The work function and surface energy of films with (11-20) faces that contain nitrogen

The table summarizes PBEsol results from the unnamed code for the work function and surface energy of 13 films with (11-20) faces that contain nitrogen.

| crystal | crystal structure | film | work function (eV) | surface energy (J/m²) |
|---|---|---|---|---|
| GaInN2(11-20) | R-3m | 4.7 Å | 4.762 | 1.8 |
| ScCu2N2Cl(11-20) | P-6m2 | 7.9 Å | 4.675 | 0.6 |
| InAlN2(11-20) | R-3m | 9.2 Å | 4.558 | 2.0 |
| WN(11-20) | WC type | 9.9 Å | 4.529 | 2.1 |
| ScGaIn2N4(11-20) | R-3m | 4.8 Å | 4.284 | 2.1 |
| NbN(11-20) | WC type | 5.9 Å | 4.052 | 3.2 |
| ZrTaNb2N4(11-20) | P3m1 | 7.5 Å | 3.947 | 2.8 |
| Ta2N(11-20) | P-31m | 5.3 Å | 3.945 | 3.4 |
| ZrNbN2(11-20) | P-6m2 | 9.1 Å | 3.840 | 2.7 |
| Ti2CN(11-20) | R-3m | 6.0 Å | 3.783 | 3.5 |
| Sc3AlN4(11-20) | R-3m | 4.6 Å | 3.455 | 3.1 |
| ZrHfNbN3(11-20) | P3m1 | 7.9 Å | 3.413 | 2.8 |
| Zr3NbC2N2(11-20) | R-3m | 6.4 Å | 3.377 | 3.2 |

The work function spans from 3.377 eV for Zr3NbC2N2(11-20) up to 4.762 eV for GaInN2(11-20). Broadly, crystals with a larger work function tend to have a lower surface energy. Ta2N(11-20) does not fit this tendency: its work function is larger than that of ZrHfNbN3(11-20) (3.945 eV against 3.413 eV), yet its surface energy is higher (3.4 J/m² against 2.8 J/m²).